### Computed density, Poisson's ratio, elastic constant C13 and Debye temperature for crystals that contain arsenic

The table lists density, Poisson's ratio, elastic constant C13 and Debye temperature for 9 crystals that contain arsenic. We compute all values with PET-OMAD-S in UPET 0.3.1.

\begin{tabular}{lrrrrr}
\hline
crystal & structure & density (g/cm³) & Poisson's ratio & C13 (GPa) & elastic Debye temperature (K) \\
\hline
TaNbAs2 & R-3m & 9.9 & 0.392 & 151 & 250.73 \\
B5SbAs2P2 & R3m & 4.7 & 0.200 & 54 & 637.46 \\
Ga2In4As3N3 & P3m1 & 6.1 & 0.359 & 52 & 251.49 \\
AlIn4As5 & I-4m2 & 5.3 & 0.296 & 44 & 245.34 \\
Al3As2P & P3m1 & 3.3 & 0.279 & 39 & 399.26 \\
BaAuAs & P6\_3/mmc & 8.5 & 0.268 & 34 & 212.09 \\
GaInAs2 & P3m1 & 5.4 & 0.285 & 30 & 261.76 \\
SrCd2As2 & P-3m1 & 6.1 & 0.266 & 30 & 244.06 \\
Al2Ga5Sb3As4 & R3m & 5.0 & 0.261 & 30 & 285.15 \\
\hline
\end{tabular}

The density spans from 3.3 g/cm³ for Al3As2P to 9.9 g/cm³ for TaNbAs2. The table shows the Debye temperature mostly running against the density: higher density, lower Debye temperature. TaNbAs2 and SrCd2As2 do not fit the tendency. With the higher density (9.9 g/cm³ against 6.1 g/cm³), TaNbAs2 still has the higher Debye temperature (250.73 K against 244.06 K). Likewise, the comparison of Ga2In4As3N3 with AlIn4As5 runs against the tendency. Ga2In4As3N3 has the higher density, 6.1 g/cm³ compared with 5.3 g/cm³, but its Debye temperature of 251.49 K is higher than the 245.34 K we compute for AlIn4As5. Averaged over the 3 crystals that contain aluminium, the density is 4.5 g/cm³, against 6.8 g/cm³ for the rest.